# A table of minimum direct gap, electron affinity and ionisation energy for films that contain aluminium

The values in the table are the minimum direct gap, electron affinity and ionisation energy of 8 films that contain aluminium, each calculated with r2SCAN+D4 in VASP 6.6.1. The calculations started from structures that had already been relaxed with PBEsol.

\begin{tabular}{lrrrrr}
\hline
crystal & crystal structure & film & minimum direct gap (eV) & electron affinity (eV) & ionisation energy (eV) \\
\hline
Al2GaInN4(010) & Cm & 8.1 Å & 1.8 & 3.820 & 5.662 \\
InAlSb2(11-20) & P3m1 & 6.7 Å & 1.1 & 4.490 & 5.152 \\
LiAlO2(11-20) & R-3m & 4.2 Å & 3.1 & 2.369 & 5.472 \\
Al4C3(11-20) & R-3m & 8.3 Å & 1.4 & 3.688 & 4.907 \\
AlGa4Sb5(11-20) & R3m & 8.7 Å & 1.3 & 3.985 & 4.775 \\
Al2O3(001) & C2/m & 5.5 Å & 3.8 & 3.091 & 6.897 \\
Al2AsP(11-20) & R3m & 3.9 Å & 2.5 & 3.686 & 6.093 \\
Al3InN4(11-20) & P3m1 & 8.0 Å & 1.8 & 3.721 & 5.498 \\
\hline
\end{tabular}

Where the minimum direct gap was larger, the electron affinity was usually smaller. Not every pair followed this tendency. Al2GaInN4(010) had the larger minimum direct gap (1.8 eV against 1.4 eV for Al4C3(11-20)), yet its electron affinity was larger: 3.820 eV against 3.688 eV. Averaged over the 3 crystals that contain indium, the electron affinity came to 4.010 eV. For the others it was 3.364 eV.